Computed ionisation energy, electron affinity and band gap of some films that contain caesium

For 7 films that contain caesium, the following table gives the ionisation energy, electron affinity and band gap. All values were calculated with LDA, using CP2K. All structures had first been relaxed with PBEsol, and the calculations were then done on them.

| crystal | crystal structure | film | ionisation energy (eV) | electron affinity (eV) | band gap (eV) |
|---|---|---|---|---|---|
| CsRbSiI5Br(010) | Imm2 | 11.9 Å | 5.724 | 5.552 | 0.17 |
| CsInTe3(010) | P2_1/c | 13.3 Å | 4.354 | 3.276 | 1.08 |
| Cs2S3(100) | Cmc2_1 | 11.4 Å | 4.301 | 3.005 | 1.30 |
| CsI3(010) | Pnma | 10.2 Å | 5.808 | 4.132 | 1.68 |
| Cs2InAgF6(110) | Fm-3m | 12.7 Å | 6.304 | 4.441 | 1.86 |
| CsBrF(110) | I4/mmm | 6.1 Å | 5.726 | 3.132 | 2.59 |
| CsHClF(010) | Ima2 | 6.9 Å | 6.864 | 2.026 | 4.84 |

On the whole, the ionisation energy is higher where the band gap is larger, though the tendency is not without exceptions. Not every pair fits, however. For Cs2S3(100) and CsRbSiI5Br(010) the band gap is 1.30 eV and 0.17 eV, and the ionisation energy is 4.301 eV and 5.724 eV, so the larger band gap here goes with the lower ionisation energy. No crystal in the table exceeds CsHClF(010) in band gap, which reaches 4.84 eV there, and none falls below CsRbSiI5Br(010), at 0.17 eV. Averaged over the 3 crystals that contain fluorine, the band gap is 3.10 eV. Over the remaining crystals it is 1.06 eV.